### Point defects in crystals that contain iron compared by defect formation energy, outward shift of the neighbours and maximum shift of a host atom

For 7 point defects in crystals that contain iron, the defect formation energy, outward shift of the neighbours and maximum shift of a host atom listed here come from calculations with SevenNet-l3i5, carried out in SevenNet.

| crystal | crystal structure | defect | defect formation energy (eV) | mean outward shift of neighbours (Å) | max. shift of a host atom (Å) |
|---|---|---|---|---|---|
| Fe3Co2 | I4/mmm | Fe-on-Co antisite, cell of 25 atoms | 0.1 | 0.04 | 0.046 |
| FePd3 | Cu3Au type | Pd-on-Fe antisite, cell of 32 atoms | 1.0 | 0.05 | 0.050 |
| VFe2Sn | Heusler | V vacancy, cell of 31 atoms | 1.3 | 0.08 | 0.078 |
| Fe2Ni3Pt3 | P-4m2 | Ni-on-Fe antisite (next to 4 Ni and 8 Pt), −2% biaxial strain in the (001) plane, cell of 32 atoms | 0.6 | 0.00 | 0.089 |
| FePd | P4/mmm | Pd-on-Fe antisite, +1.2% biaxial strain in the (001) plane, cell of 32 atoms | 0.5 | 0.01 | 0.108 |
| SrFe2As2 | I4/mmm | Fe vacancy, cell of 24 atoms | 0.2 | -0.09 | 0.122 |
| Li2Fe2AsP | Cmm2 | Fe-on-Li antisite (next to 1 As, 4 Fe and 4 P), +1% biaxial strain in the (110) plane, cell of 24 atoms | 0.9 | -0.02 | 0.154 |

Broadly speaking, a larger outward shift of the neighbours goes hand in hand with a smaller maximum shift of a host atom in this table. The V vacancy in VFe2Sn and the Fe-on-Co antisite in Fe3Co2 go against the tendency: the V vacancy in VFe2Sn has the larger outward shift of the neighbours of the two (0.08 Å against 0.04 Å), while its maximum shift of a host atom is larger (0.078 Å against 0.046 Å). Of all the crystals listed, the Fe-on-Li antisite in Li2Fe2AsP has the largest maximum shift of a host atom, namely 0.154 Å, and the Fe-on-Co antisite in Fe3Co2 the smallest, namely 0.046 Å.

Each defect is neutral, and its energy is given for atoms traded with the pure elements.